The table below lists the band gap and mean nearest-neighbour distance of 12 films with (10-10) faces, calculated with PBE+D3(BJ) in CP2K.

| crystal | crystal structure | film | band gap (eV) | mean nearest-neighbour distance (Å) |
|---|---|---|---|---|
| LiCl(10-10) | wurtzite | 3.4 Å | 6.12 | 2.272 |
| CdSe(10-10) | wurtzite | 3.7 Å | 1.83 | 2.613 |
| Al2GaB3P3N3(10-10) | P31m | 9.6 Å | 1.65 | 1.720 |
| CdS(10-10) | wurtzite | 7.1 Å | 1.65 | 2.487 |
| Al4As3P(10-10) | – | 14 Å, P at the surface | 1.64 | 2.398 |
| AlAs(10-10) | – | 14 Å, As at the surface | 1.51 | 2.434 |
| SnO2(10-10) | P3_121 | 7.6 Å | 1.13 | 1.998 |
| ZnO(10-10) | wurtzite | 8.4 Å | 1.07 | 1.925 |
| Al4As3N(10-10) | – | 14 Å, N at the surface | 0.97 | 2.254 |
| AlGa2In3As3P3(10-10) | P31m | 18.5 Å | 0.73 | 2.459 |
| Al4SbAs3(10-10) | – | 14 Å, Sb at the surface | 0.69 | 2.471 |
| CuSn(10-10) | NiAs type | 7.1 Å | 0.00 | 2.579 |

Of the crystals listed, LiCl(10-10) has the largest band gap (6.12 eV) and CuSn(10-10) the smallest (0.00 eV). The band gap does not appear to follow the mean nearest-neighbour distance in any consistent way here. LiCl(10-10) and Al4As3N(10-10) have almost the same mean nearest-neighbour distance (2.272 Å and 2.254 Å) but clearly different values of band gap (6.12 eV and 0.97 eV).